### Table of density of states near the Fermi level and work function for films with (10-10) faces that contain titanium

The table lists the density of states near the Fermi level and work function of 16 films with (10-10) faces that contain titanium, calculated with PBEsol in VASP 6.6.1. Relaxation of the structures was done first, with PBE.

| crystal | crystal structure | film | DOS within 0.2 eV of the Fermi level (states/eV per atom) | work function (eV) |
|---|---|---|---|---|
| Ti(10-10) | P6/mmm | 10.6 Å | 1.332 | 3.56 |
| Ti3TlAg2Ge3(10-10) | – | 12 Å, Tl at the surface | 0.912 | 3.63 |
| Ti2O(10-10) | CdI2 type | 15.5 Å | 0.938 | 3.66 |
| Ti3Ag2PdGe3(10-10) | – | 12 Å, Pd at the surface | 0.801 | 3.83 |
| Ti2NbCN2(10-10) | P-3m1 | 10.6 Å | 0.428 | 3.87 |
| Ti3CN2(10-10) | P-3m1 | 10.5 Å | 0.410 | 3.89 |
| TiAgGe(10-10) | – | 12 Å, Ag at the surface | 0.834 | 3.92 |
| ZrTi2N3(10-10) | P-3m1 | 10.7 Å | 0.479 | 4.03 |
| HfTi2N3(10-10) | P-3m1 | 10.7 Å | 0.466 | 4.09 |
| Ti3ZnAg2Ge3(10-10) | – | 12 Å, Zn at the surface | 0.703 | 4.13 |
| TiTaN2(10-10) | P-3m1 | 10.2 Å | 0.491 | 4.16 |
| TiAl(10-10) | P-3m1 | 5.1 Å | 1.277 | 4.23 |
| TiWN2(10-10) | P-3m1 | 4.9 Å | 0.515 | 4.32 |
| Ti4Co(10-10) | – | 13 Å, Co at the surface | 1.202 | 4.38 |
| Ti4Ag(10-10) | – | 13 Å, Ag at the surface | 1.069 | 4.41 |
| Ti4Ta(10-10) | – | 13 Å, Ta at the surface | 1.435 | 4.73 |

Work function does not follow density of states near the Fermi level in any clear way across these crystals. The mean density of states near the Fermi level is 0.465 states/eV per atom among the 6 crystals that contain nitrogen and 1.050 states/eV per atom among the rest.